**Results for gallium vacancies in crystals that contain nitrogen: gap between filled and empty levels, maximum atomic spin moment and defect formation energy**

For 9 gallium vacancies in crystals that contain nitrogen, the gap between filled and empty levels, maximum atomic spin moment and defect formation energy were computed at the PBEsol level in Quantum ESPRESSO and are listed here.

| crystal | crystal structure | defect | gap between filled and empty levels (eV) | max. spin moment of an atom (μB) | defect formation energy (eV) |
|---|---|---|---|---|---|
| AlGa2N3 | Cm | Ga vacancy (site 1 of 4), cell of 23 atoms | 0.000 | 0.51 | 7.525 |
| ScGaN2 | R-3m | Ga vacancy, cell of 27 atoms | 0.000 | 0.11 | 5.633 |
| Sc2GaN3 | P3m1 | Ga vacancy (site 1 of 2), cell of 35 atoms | 0.000 | 0.51 | 6.586 |
| Ga2CdGeN4 | I-4 | Ga vacancy (site 1 of 2), cell of 31 atoms | 0.000 | 0.20 | 6.963 |
| AlGa5N6 | P31m | Ga vacancy (site 1 of 2), cell of 35 atoms | 0.058 | 0.46 | 7.611 |
| GaIn2N3 | Imm2 | Ga vacancy, cell of 29 atoms | 0.093 | 0.47 | 7.479 |
| AlGaIn2N4 | I-4 | Ga vacancy, cell of 31 atoms | 0.195 | 0.46 | 7.676 |
| Ga5InN6 | R3 | Ga vacancy (site 2 of 3), cell of 23 atoms | 0.212 | 0.54 | 7.600 |
| GaAl3N4 | P-43m | Ga vacancy, cell of 31 atoms | 0.597 | 0.44 | 7.653 |

As a tendency, a higher defect formation energy went with a larger gap between filled and empty levels in this table. The trend did not hold for the Ga vacancy in AlGa2N3 and the Ga vacancy in GaIn2N3: the Ga vacancy in AlGa2N3 had the higher defect formation energy (7.525 eV, against 7.479 eV for the Ga vacancy in GaIn2N3), but its gap between filled and empty levels, 0.000 eV, was smaller than that of the Ga vacancy in GaIn2N3, 0.093 eV. With almost equal defect formation energies (7.611 eV and 7.653 eV), the Ga vacancy in AlGa5N6 and the Ga vacancy in GaAl3N4 still came out with clearly different gaps between filled and empty levels, 0.058 eV and 0.597 eV.

Defect energies are for neutral defects, with atoms exchanged with the pure elements.